Table of ionisation energy, minimum direct gap and electron affinity, films with (0001) faces that contain oxygen

Listed here are 7 films with (0001) faces that contain oxygen together with their ionisation energy, minimum direct gap and electron affinity, each calculated with r2SCAN+rVV10 in VASP. The structures used here are those obtained from a relaxation with PBE.

| crystal | crystal structure | film | ionisation energy (eV) | minimum direct gap (eV) | electron affinity (eV) |
|---|---|---|---|---|---|
| SnO2(0001) | P3_221 | 10.6 Å | 7.83 | 2.1 | 5.71 |
| GeO2(0001) | P3_121 | 11.6 Å | 8.78 | 4.1 | 4.90 |
| In2O3(0001) | R-3c | 9.8 Å | 6.69 | 1.8 | 4.89 |
| SiO2(0001) | P3_221 | 7.3 Å | 8.82 | 4.0 | 4.86 |
| La2O3(0001) | P-3m1 | 18.6 Å | 5.80 | 4.4 | 1.49 |
| Al2O3(0001) | R-3c | 13.1 Å | 6.88 | 5.5 | 1.40 |
| MgSiO3(0001) | R-3 | 9.1 Å | 5.49 | 4.9 | 0.80 |

There is a general tendency for the electron affinity to be smaller in crystals whose minimum direct gap is larger. The tendency does not hold for SnO2(0001) and In2O3(0001). Although the minimum direct gap of SnO2(0001) is larger (2.1 eV, compared with 1.8 eV), its electron affinity of 5.71 eV is larger than the 4.89 eV of In2O3(0001). The largest minimum direct gap in the table belongs to Al2O3(0001), at 5.5 eV. The smallest belongs to In2O3(0001), at 1.8 eV.